**Band gaps of crystals with the wurtzite structure: calculated values**

Below are 8 crystals with the wurtzite structure. Their band gaps were computed at the MS2 level with GPAW. All crystal structures had been optimized with PBE before the calculations. The mean atomic masses require no calculation. They are taken from the formulas.

```
crystal  band gap (eV)  mean atomic mass (u)
PtSi               0.0                111.58
SiSn               0.6                 73.40
InN                0.0                 64.41
SiGe               0.9                 50.36
GaP                1.8                 50.35
AlP                2.4                 28.98
AlN                4.4                 20.49
BN                 5.7                 12.41
```

There is a general trend between the band gap and the mean atomic mass. It is not strict, but a larger band gap mostly means a lower mean atomic mass. SiSn and InN run against this tendency. Although SiSn has the larger band gap (0.6 eV, compared with 0.0 eV for InN), its mean atomic mass of 73.40 u is higher than the 64.41 u of InN.